Computed band gap, ionisation energy and mean nearest-neighbour distance for a set of films with (110) faces that contain chlorine

Each row gives the calculated band gap, ionisation energy and mean nearest-neighbour distance for one of 14 films with (110) faces that contain chlorine. The calculations used PBE, run in GPAW.

```
crystal,crystal structure,film,band gap (eV),ionisation energy (eV),mean nearest-neighbour distance (Å)
Cs2PbCl6(110),Fm-3m,11.5 Å,1.47,7.2,2.814
CsKSnCl6(110),F-43m,7.4 Å,2.79,7.2,2.681
Na2ClF(110),P4/mmm,5.3 Å,5.12,6.9,2.436
NaLiCl2(110),–,"8 Å, Li at the surface",4.54,6.9,2.529
NaAgCl2(110),–,"8 Å, Ag at the surface",2.24,6.6,2.682
KNaCl2(110),–,"9 Å, Na at the surface",4.04,6.3,2.866
NaCl(110),rock salt,12.1 Å,4.31,6.3,2.765
KNa2Cl3(110),–,"8 Å, Na at the surface",3.42,6.0,3.091
RbKCl2(110),–,"9 Å, Rb at the surface",4.28,5.6,3.154
KCl(110),CsCl type,8.1 Å,4.13,5.5,3.283
Rb2KCl3(110),–,"8 Å, Rb at the surface",4.12,5.3,3.309
K6BrCl5(110),P2/m,11.8 Å,3.34,5.3,3.020
CsKCl2(110),–,"9 Å, Cs at the surface",3.98,5.0,3.167
Li5I3Cl2(110),–,"11 Å, Cl at the surface",2.93,4.7,2.667
```

Na2ClF(110) shows the largest band gap of the set, 5.12 eV, and Cs2PbCl6(110) the smallest, 1.47 eV. Sorting by ionisation energy gives no consistent order in band gap. Dividing the table by whether the crystals contain caesium gives 3 crystals with a mean band gap of 2.75 eV and a remainder with a mean of 3.86 eV.